For 10 point defects in crystals that contain aluminium, the maximum shift of a host atom, outward shift of the neighbours and maximum gap near the Fermi level given here were calculated with PBEsol, using VASP.

```
crystal     crystal structure                                             defect  max. shift of a host atom (Å)  mean outward shift of neighbours (Å)  max. gap near the Fermi level (eV)
Al2CdSe4               spinel                Cd-on-Se antisite, cell of 28 atoms                          0.239                                 0.159                                1.22
Sc4AlInN6                  Cm         Sc vacancy (site 3 of 4), cell of 35 atoms                          0.210                                 0.154                                1.12
Al3SbAs2                 Imm2                Sb-on-As antisite, cell of 30 atoms                          0.157                                 0.149                                0.95
AlInP2                    R3m                In-on-Al antisite, cell of 28 atoms                          0.144                                 0.140                                1.32
Sc5Al3N8                P-6m2  Al-on-Sc antisite (site 3 of 3), cell of 48 atoms                          0.121                                -0.112                                1.30
Al2GaInSb4              I-42m                In-on-Al antisite, cell of 32 atoms                          0.113                                 0.111                                0.53
Al4Ga3InN8                 Pm  Ga-on-Al antisite (site 1 of 4), cell of 32 atoms                          0.048                                 0.042                                2.11
Ga3AlN4                 P-43m                Ga-on-Al antisite, cell of 32 atoms                          0.047                                 0.047                                2.19
GaAlSb2                 P-4m2                Al-on-Ga antisite, cell of 32 atoms                          0.016                                 0.015                                0.68
GaAlP2                    R3m                Al-on-Ga antisite, cell of 28 atoms                          0.006                                 0.006                                1.45
```

The largest maximum shift of a host atom in the table belongs to the Cd-on-Se antisite in Al2CdSe4 (0.239 Å), the smallest to the Al-on-Ga antisite in GaAlP2 (0.006 Å). A tendency can be seen for the outward shift of the neighbours to be larger in those crystals whose maximum shift of a host atom is larger. One departure from this pattern concerns the Al-on-Sc antisite in Sc5Al3N8 and the Ga-on-Al antisite in Ga3AlN4. The maximum shift of a host atom of the Al-on-Sc antisite in Sc5Al3N8 is larger (0.121 Å against 0.047 Å), while its outward shift of the neighbours is smaller (-0.112 Å against 0.047 Å). A mean maximum shift of a host atom of 0.046 Å is found for the 5 entries that contain gallium, compared with 0.174 Å for the rest of the table.